Crystals of space group Pmmn: calculated density of states near the Fermi level and Fermi velocity

This screening covered 6 crystals of space group Pmmn. Their density of states near the Fermi level and Fermi velocity were computed with PBE in GPAW 26.7.0 and are collected in the table. The mean atomic mass depends only on the formula, so it is not a result of the calculations.

| crystal | DOS within 0.2 eV of the Fermi level (states/eV per atom) | mean Fermi velocity (×10⁵ m/s) | mean atomic mass (u) |
|---|---|---|---|
| AlSb | 0.5 | 7.215 | 74.4 |
| AlCo | 0.9 | 2.090 | 43.0 |
| AlCu | 0.3 | 8.451 | 45.3 |
| MgZn | 0.3 | 10.058 | 44.8 |
| AgSn | 0.4 | 9.179 | 113.3 |
| AlAg | 0.2 | 9.319 | 67.4 |

On the whole, the higher the density of states near the Fermi level, the lower the Fermi velocity. The trend has exceptions. MgZn has a higher density of states near the Fermi level than AlAg (0.3 states/eV per atom against 0.2 states/eV per atom), yet its Fermi velocity, 10.058 ×10⁵ m/s, is higher than that of AlAg, 9.319 ×10⁵ m/s. The Fermi velocity ranges from 2.090 ×10⁵ m/s for AlCo to 10.058 ×10⁵ m/s for MgZn.